For 17 crystals of two elements I calculated the density of states near the Fermi level and mean nearest-neighbour distance with r2SCAN, using the unnamed code. The results are in the table.

```
crystal,structure,DOS within 0.2 eV of the Fermi level (states/eV per atom),mean nearest-neighbour distance (Å)
Cu8W,I4/mmm,0.44,2.47
Ag3W4,Fmm2,0.55,2.72
Au5Sn,F-43m,0.52,2.91
Ni5Sn,R32,1.26,2.51
Pt2Si3,P6_3/mmc,0.25,2.46
BaGe,Cmcm,0.22,3.05
AlSn,WC type,0.36,2.92
Pt2W,Cmcm,0.41,2.73
AgPd,P4/mmm,0.38,2.82
WP2,Cmc2_1,0.17,2.27
MnAu2,I4/mmm,0.31,2.78
PdSe2,Pnnm,0.56,2.46
Pt3Ru2,R-3m,1.00,2.67
Nb5W2,I4/mmm,0.93,2.81
NbAs,WC type,0.19,2.63
Ag2Pd7,P-31m,1.27,2.77
Al7Cu,Cmmm,0.32,2.75
```

In this table the density of states near the Fermi level and the mean nearest-neighbour distance showed no clear relation. The smallest mean nearest-neighbour distance belonged to WP2 (2.27 Å) and the largest mean nearest-neighbour distance to BaGe (3.05 Å).